Listed here are 8 crystals of three elements together with their Young's modulus, elastic constant C12 and elastic constant C44, as calculated in MACE 0.3.16 at the MACE-MPA-0 level.

| crystal | structure | Young's modulus (GPa) | C12 (GPa) | C44 (GPa) |
|---|---|---|---|---|
| Ti3NbN4 | P4/mmm | 362 | 240.65 | 100.87 |
| NiIrRu2 | P3m1 | 379 | 208.95 | 121.00 |
| Ta2NbCo9 | P4/mmm | 297 | 186.35 | 149.42 |
| GaNi7P2 | I4/mmm | 192 | 127.92 | 92.71 |
| MgZn3O4 | P3m1 | 113 | 109.40 | 37.74 |
| LaIn2Sn | P4/mmm | 71 | 39.31 | 34.67 |
| TaNbTe8 | P422 | 64 | 30.68 | 22.91 |
| AlInBi2 | P-4m2 | 31 | 19.58 | 15.51 |

Crystals with a higher elastic constant C12 generally have a higher Young's modulus as well, though not without exception. Ti3NbN4 does not follow this pattern: its elastic constant C12 is higher than that of NiIrRu2 (240.65 GPa against 208.95 GPa), yet its Young's modulus is lower (362 GPa against 379 GPa). The highest elastic constant C12 here belongs to Ti3NbN4 (240.65 GPa), and the lowest to AlInBi2 (19.58 GPa).